For 11 crystals that contain palladium, the longitudinal speed of sound, Poisson's ratio and minimum optical phonon frequency were determined by calculation. The method was PET-OMat-S and the code was UPET 0.3.1.

| crystal | structure | longitudinal speed of sound (km/s) | Poisson's ratio | min. optical phonon at Γ (cm⁻¹) |
|---|---|---|---|---|
| Cu5PdSn2 | Pmm2 | 4.08 | 0.36 | 73.4 |
| CoNiPd2 | Pmmm | 4.99 | 0.29 | 96.3 |
| PdAs2 | C2/c | 4.16 | 0.31 | 70.6 |
| CoAgPdPt | Pmmm | 4.12 | 0.33 | 103.8 |
| CuAuPd4Sn2 | Pmmm | 3.92 | 0.37 | 44.6 |
| MnCoPdPt | Pmmm | 4.51 | 0.24 | 111.1 |
| CoNi2Pd | P4/mmm | 5.53 | 0.31 | 116.4 |
| YPdC2 | Amm2 | 5.63 | 0.30 | 147.5 |
| TaNb2PdSi4 | Pm | 5.48 | 0.36 | 82.3 |
| Ti3Pd3Si2Ge | P-62m | 5.76 | 0.33 | 90.2 |
| TiPdPt2Si4 | Pm | 4.90 | 0.35 | 74.6 |

The highest minimum optical phonon frequency in the table belongs to YPdC2 (147.5 cm⁻¹), and the lowest to CuAuPd4Sn2 (44.6 cm⁻¹). The minimum optical phonon frequency and the Poisson's ratio broadly move in opposite directions: where the former is higher, the latter is usually lower. One exception is TaNb2PdSi4 relative to PdAs2. The minimum optical phonon frequency is 82.3 cm⁻¹ for TaNb2PdSi4 and 70.6 cm⁻¹ for PdAs2, but the Poisson's ratio of TaNb2PdSi4, 0.36, is higher than the 0.31 of PdAs2.